The following table collects calculated values of the change in volume per atom and distance to the site's neighbours for 15 point defects in crystals that contain niobium. Each value was obtained with PBEsol, as implemented in VASP 6.6.1.

| crystal | crystal structure | defect | change in volume (%) | mean distance to neighbours (Å) |
|---|---|---|---|---|
| Ta2NbRu3 | P4/mmm | Mn-doped, cell of 24 atoms | -1.68 | 2.887 |
| Ta2NbSbO10 | Cm | 10% N | -0.98 | 1.991 |
| Hf4NbN5 | R-3m | 8.33% Ta | -0.57 | 2.243 |
| NbAs | I4_1md | Mo-doped, cell of 36 atoms | -0.48 | 2.580 |
| NbP | Fdd2 | 25% S, +0.75% biaxial strain in the (110) plane | -0.43 | 2.527 |
| NbPbO3 | cubic perovskite | 14.3% In | -0.21 | 2.908 |
| NbMnO4 | Cmmm | W-doped, cell of 36 atoms | -0.16 | 1.939 |
| NbAl5 | R-3c | Zn-doped, cell of 36 atoms | -0.03 | 2.819 |
| HfNb2Mo3N6 | P-6m2 | 4.17% C | 0.05 | 2.167 |
| TiNbRu2 | P4/mmm | 12.5% Ag, +1% biaxial strain in the (001) plane | 0.16 | 2.777 |
| TaNb3C4 | Pm-3m | Zr-doped, cell of 32 atoms | 0.91 | 2.268 |
| HfNb2CN2 | P-3m1 | 25% Zr | 2.23 | 2.297 |
| NbN | NiAs type | S-doped, cell of 36 atoms | 2.66 | 2.331 |
| TaNbC | P2/m | 25% Cl, +1% biaxial strain in the (001) plane | 3.59 | 2.337 |
| Nb2O5 | Pbam | N-doped, cell of 28 atoms | 5.76 | 1.955 |

There is no discernible relation between the change in volume per atom and the distance to the site's neighbours in these data. The distance to the site's neighbours ranges from 1.939 Å for W-doped NbMnO4 to 2.908 Å for NbPbO3 with 14.3% In.